Crystals of three elements, computed minimum direct gaps

Calculations with HLE16 in VASP 6.6.1 gave minimum direct gaps for 8 crystals of three elements. The results are listed below. These calculations start from structures relaxed with another method, r2SCAN+D3(BJ). The mean atomic mass is not a calculated result. It follows from the formula.

```
crystal   structure  mean atomic mass (u)  minimum direct gap (eV)
AlIn7S8          Cm                  68.0                     1.75
GaH2N          P3m1                  21.4                     4.74
AlH2N          P3m1                  10.8                     6.39
TeH8C13        P2/c                  13.3                     2.40
AlIn7Se8         Cm                  91.4                     1.26
InH2N          P3m1                  32.7                     2.93
H8C13S         P2/c                   8.9                     2.63
AlIn7Te8         Cm                 115.7                     1.01
```

The minimum direct gap is largest for AlH2N (6.39 eV) and smallest for AlIn7Te8 (1.01 eV). Sorted by minimum direct gap, the crystals show a mostly falling mean atomic mass. A crystal with a larger minimum direct gap usually has a lower mean atomic mass. Compare GaH2N and H8C13S. For GaH2N, the minimum direct gap is 4.74 eV, for H8C13S it is 2.63 eV. So the minimum direct gap of GaH2N is larger. But the mean atomic mass of GaH2N, 21.4 u, is higher than that of H8C13S, 8.9 u. A further exception follows. InH2N has a larger minimum direct gap than TeH8C13 (2.93 eV against 2.40 eV). Its mean atomic mass is higher (32.7 u against 13.3 u). The series AlH2N 6.39 eV, GaH2N 4.74 eV, InH2N 2.93 eV replaces one element by the next one down its group. The minimum direct gap decreases at each step. The mean minimum direct gap is 4.69 eV for the 3 crystals that contain nitrogen. It is 1.81 eV for the rest.